### Progress table: change in volume per atom, distance to the site's neighbours and maximum gap near the Fermi level of point defects in crystals that contain phosphorus

I have now computed change in volume per atom, distance to the site's neighbours and maximum gap near the Fermi level for 10 point defects in crystals that contain phosphorus with LDA, running SIESTA, and the results are collected in the following table.

| crystal | crystal structure | defect | change in volume (%) | mean distance to neighbours (Å) | max. gap near the Fermi level (eV) |
|---|---|---|---|---|---|
| CdP2 | Pna2_1 | Zn-doped, cell of 24 atoms | -1.861 | 2.399 | 1.32 |
| AlIn5P6 | Pm | Hg-doped, cell of 24 atoms | -0.483 | 2.502 | 0.82 |
| GaInP2 | P-4m2 | 12.5% Si | 0.069 | 2.292 | 0.97 |
| GaIn3P4 | P-43m | 12.5% Te | 5.528 | 2.795 | 0.46 |
| Ga5As4P | R3m | 6.25% Bi | 1.748 | 2.605 | 0.31 |
| Ga3In4AsP6 | Cm | 25% Pb | 3.233 | 2.698 | 0.25 |
| AlIn3P4 | R3m | Zn-doped, cell of 32 atoms | -0.489 | 2.391 | 1.14 |
| CdSnP2 | I-42d | Ga-doped, cell of 40 atoms | -1.332 | 2.361 | 0.53 |
| Ga4As3P | P-43m | S-doped, cell of 32 atoms | 1.294 | 2.466 | 0.62 |
| InP | zinc blende | Sc-doped, cell of 32 atoms | -0.052 | 2.517 | 0.99 |

- I find the largest maximum gap near the Fermi level for Zn-doped CdP2, at 1.32 eV, and the smallest maximum gap near the Fermi level for Ga3In4AsP6 with 25% Pb, at 0.25 eV.
- As far as I can see, the maximum gap near the Fermi level tends to run against the change in volume per atom: where the change in volume per atom is larger, the maximum gap near the Fermi level is usually smaller.
- The trend fails for GaInP2 with 12.5% Si and Ga-doped CdSnP2. GaInP2 with 12.5% Si leads in change in volume per atom, 0.069 % to -1.332 %, and yet its maximum gap near the Fermi level of 0.97 eV is larger than the 0.53 eV of Ga-doped CdSnP2.
- The 3 crystals that contain arsenic have a mean maximum gap near the Fermi level of 0.39 eV, while the others average 0.89 eV.